# A look at volume per atom, formation energy and density in crystals that contain palladium

For 13 crystals that contain palladium, the volume per atom, formation energy and density listed here come from calculations with PBEsol, carried out in VASP. The mean atomic mass does not come from the calculations at all but simply from the composition in the formula.

<table>
<tr><th>crystal</th><th>structure</th><th>volume per atom (Å³)</th><th>formation energy (eV/atom)</th><th>density (g/cm³)</th><th>mean atomic mass (u)</th></tr>
<tr><td>PdBi2</td><td>Pnnm</td><td>26.09</td><td>-0.213</td><td>11.13</td><td>174.8</td></tr>
<tr><td>Au2PdPt</td><td>P2/m</td><td>15.81</td><td>-0.020</td><td>18.27</td><td>173.9</td></tr>
<tr><td>Pd4Bi4TeSe3</td><td>R3</td><td>22.72</td><td>-0.379</td><td>9.90</td><td>135.5</td></tr>
<tr><td>BaIn2AgPd</td><td>I4mm</td><td>24.90</td><td>-0.425</td><td>7.75</td><td>116.3</td></tr>
<tr><td>BaCaPd4Sb4</td><td>I4/mmm</td><td>23.58</td><td>-0.637</td><td>7.68</td><td>109.0</td></tr>
<tr><td>Sc2Pd2Pb</td><td>P4/mbm</td><td>19.04</td><td>-0.781</td><td>8.90</td><td>102.0</td></tr>
<tr><td>Fe2Ni2Pd3Pt</td><td>Amm2</td><td>13.01</td><td>-0.075</td><td>11.87</td><td>92.9</td></tr>
<tr><td>In3Co3Ni2Pd4</td><td>P3m1</td><td>14.17</td><td>-0.062</td><td>10.39</td><td>88.7</td></tr>
<tr><td>Fe7Pd6Pt</td><td>P4/mmm</td><td>13.22</td><td>-0.056</td><td>10.98</td><td>87.5</td></tr>
<tr><td>AlGaCoPd</td><td>P4mm</td><td>12.79</td><td>-0.600</td><td>8.51</td><td>65.5</td></tr>
<tr><td>Ni7Pd</td><td>Fm-3m</td><td>10.98</td><td>0.033</td><td>9.77</td><td>64.7</td></tr>
<tr><td>Al6Ni5Pd</td><td>C2/m</td><td>12.16</td><td>-0.701</td><td>6.39</td><td>46.8</td></tr>
<tr><td>CoNiPdSi6</td><td>Imm2</td><td>13.63</td><td>-0.459</td><td>5.31</td><td>43.6</td></tr>
</table>

Ni7Pd has the smallest volume per atom in the table (10.98 Å³), and PdBi2 the largest (26.09 Å³). There is a general trend linking the two properties. Crystals whose mean atomic mass is higher mostly have a volume per atom that is larger too. Not every crystal follows suit. Although Au2PdPt exceeds BaCaPd4Sb4 in mean atomic mass, with 173.9 u against 109.0 u, its volume per atom of 15.81 Å³ is smaller than that of BaCaPd4Sb4, which is 23.58 Å³.

It is worth keeping in mind that such calculations do not reveal whether every one of these crystals can be synthesised. Some are known only as theoretical structures.